## Computed density of states near the Fermi level and net spin moment per atom of crystals that contain nitrogen

Calculations with r2SCAN+rVV10 in VASP give the density of states near the Fermi level and net spin moment per atom of 11 crystals that contain nitrogen. The table collects the results. The crystal structures had been relaxed beforehand with PBE. Unlike the other columns, the mean atomic mass requires no calculation. The formula determines it.

```
crystal    structure  DOS within 0.2 eV of the Fermi level (states/eV per atom)  mean atomic mass (u)  net moment per atom (μB)
NbCr3N4       P4/mmm                                                      0.243                 38.12                      1.02
RbVCuN2        P-4m2                                                      0.261                 45.59                      0.20
ZrHfCrN3        P3m1                                                      0.294                 60.62                      0.38
RbMnCuN2       P-4m2                                                      0.334                 46.39                      0.60
TiCrCN           R3m                                                      0.355                 31.47                      0.62
Ta2CrN3         Immm                                                      0.419                 75.99                      0.49
CrWSiN          Pmm2                                                      0.466                 69.48                      0.35
FeN        NiAs type                                                      0.467                 34.93                      0.92
TiCrN2          P3m1                                                      0.563                 31.97                      0.69
Li2FeOsN6        R-3                                                      0.691                 34.40                      0.00
Co3N          P6_322                                                      0.947                 47.70                      0.95
```

For these crystals, the mean atomic mass and the net spin moment per atom appear to be unrelated. In mean atomic mass, FeN and Li2FeOsN6 are nearly alike, at 34.93 u and 34.40 u. In net spin moment per atom they differ clearly, at 0.92 μB and 0.00 μB. The net spin moment per atom reaches its maximum for NbCr3N4 and its minimum for Li2FeOsN6. The two values are 1.02 μB and 0.00 μB.